Calculated mean nearest-neighbour distance, elastic constant C11 and band gap of crystals of space group R-3m

For 6 crystals of space group R-3m, the mean nearest-neighbour distance, elastic constant C11 and band gap were calculated with r2SCAN+D3(BJ)-ATM in the unnamed plane-wave code. The values are given below. The mean atomic mass is not a calculated result. It follows from the formula.

| crystal | mean nearest-neighbour distance (Å) | C11 (GPa) | band gap (eV) | mean atomic mass (u) |
|---|---|---|---|---|
| LiAlO2 | 1.951 | 450 | 7.57 | 16.5 |
| MgCl2 | 2.499 | 76 | 6.45 | 31.7 |
| ZnCl2 | 2.456 | 83 | 5.03 | 45.4 |
| CdCl2 | 2.641 | 58 | 4.17 | 61.1 |
| GaS | 2.330 | 118 | 2.03 | 50.9 |
| Ge3Sn3N8 | 1.969 | 419 | 1.00 | 49.0 |

Of all entries, the elastic constant C11 is highest for LiAlO2, at 450 GPa, and lowest for CdCl2, at 58 GPa. The order by the mean nearest-neighbour distance is the exact reverse of the order by the elastic constant C11, without exception. The 3 crystals that contain chlorine have a mean elastic constant C11 of 72 GPa, the others one of 329 GPa.